We ran AM05 calculations in VASP for 13 crystals of two elements. The table gives the resulting mean nearest-neighbour distance, bulk modulus, shear modulus and transverse speed of sound for each of them.

```
crystal    structure  mean nearest-neighbour distance (Å)  bulk modulus (GPa)  shear modulus (GPa)  transverse speed of sound (km/s)
TaC        rock salt                                2.218               349.6                230.0                               4.0
NbW3           Fm-3m                                2.748               291.0                129.0                               2.8
HfC        rock salt                                2.299               256.0                194.8                               3.9
SiC      zinc blende                                1.886               221.3                185.3                               7.6
HfRu       CsCl type                                2.770               217.1                107.3                               2.8
AlN         P6_3/mmc                                1.906               214.2                124.1                               6.0
NaPt2    cubic Laves                                2.794               140.2                 77.9                               2.4
BeS      zinc blende                                2.100                94.4                 66.0                               5.3
MgS        rock salt                                2.593                77.1                 54.4                               4.5
ZnS      zinc blende                                2.327                75.4                 35.2                               2.9
SnSe       rock salt                                2.976                54.5                 32.3                               2.3
CdTe     zinc blende                                2.824                38.7                 14.4                               1.6
SiO2          P3_221                                1.620                28.9                 42.1                               4.1
```

On the whole, the transverse speed of sound and the mean nearest-neighbour distance run against each other: where the transverse speed of sound is higher, the mean nearest-neighbour distance tends to be smaller. An exception to this trend shows up with AlN and SiO2. Although AlN has the higher transverse speed of sound of the two (6.0 km/s against 4.1 km/s), its mean nearest-neighbour distance is larger, at 1.906 Å against 1.620 Å. MgS and TaC break the pattern as well: MgS has the higher transverse speed of sound (4.5 km/s against 4.0 km/s), yet its mean nearest-neighbour distance is larger than that of TaC (2.593 Å against 2.218 Å). At the top of the range, the mean nearest-neighbour distance of SnSe is largest, at 2.976 Å. At the bottom sits SiO2, with 1.620 Å.